Numerical experiment: mean nearest-neighbour distance and elastic constant C12 of crystals that contain tungsten

The following table gives the mean nearest-neighbour distance and elastic constant C12 of 11 crystals that contain tungsten. The values are results of PBE calculations carried out in the unnamed plane-wave code.

```
crystal,mean nearest-neighbour distance (Å),C12 (GPa)
Rb2WCl6 (Fm-3m),2.66,7.85
CsInWMoO8 (P3m1),1.94,31.49
WO3 (ReO3 type),1.91,44.06
TaAlWC (R3m),2.32,98.77
NbCrW2P2 (P4mm),2.53,118.74
Ti3Al2W3C4 (P-3m1),2.23,119.39
WSiGe (I4mm),2.65,122.16
Au7W (Im-3m),2.84,162.24
Nb2CrWN2 (P4mm),2.12,224.58
Cr7W6 (R-3m),2.53,242.90
NbCr2WN2 (P4/nmm),2.07,265.41
```

Of the crystals in the table, Au7W has the largest mean nearest-neighbour distance, at 2.84 Å, and WO3 the smallest, at 1.91 Å. As far as this table goes, the mean nearest-neighbour distance does not follow the elastic constant C12 in any clear way.